Crystals of the WC type that contain carbon: formation energy, lattice parameter a and density

Listed below are the formation energy, lattice parameter a and density of 9 crystals of the WC type that contain carbon. All values were obtained from PET-OMat-S calculations in UPET 0.3.1.

\begin{tabular}{lrrr}
\hline
crystal & formation energy (eV/atom) & a (Å) & density (g/cm³) \\
\hline
VC & -0.23 & 2.8279 & 5.7 \\
HfC & -0.22 & 3.2322 & 12.0 \\
LiC & 1.54 & 2.3804 & 1.9 \\
GeC & 1.57 & 3.0766 & 6.1 \\
MoC & -0.21 & 2.9152 & 8.6 \\
SiC & 1.05 & 2.8615 & 3.6 \\
TaC & -0.23 & 3.0532 & 13.8 \\
NbC & -0.14 & 3.0627 & 7.4 \\
TiC & -0.18 & 3.0282 & 4.6 \\
\hline
\end{tabular}

- Among the listed crystals, the lattice parameter a is largest for HfC (3.2322 Å) and smallest for LiC (2.3804 Å).
- With some exceptions, the crystals with a larger lattice parameter a are also those with a higher density.
- Compared with MoC, GeC has a larger lattice parameter a (3.0766 Å against 2.9152 Å) and nevertheless a lower density (6.1 g/cm³ against 8.6 g/cm³).
- For TaC and TiC, the lattice parameter a differs only slightly (3.0532 Å against 3.0282 Å), whereas the density differs considerably (13.8 g/cm³ against 4.6 g/cm³).
- For VC 2.8279 Å, NbC 3.0627 Å, TaC 3.0532 Å, the lattice parameter a does not vary monotonically with the position of the exchanged element in its group.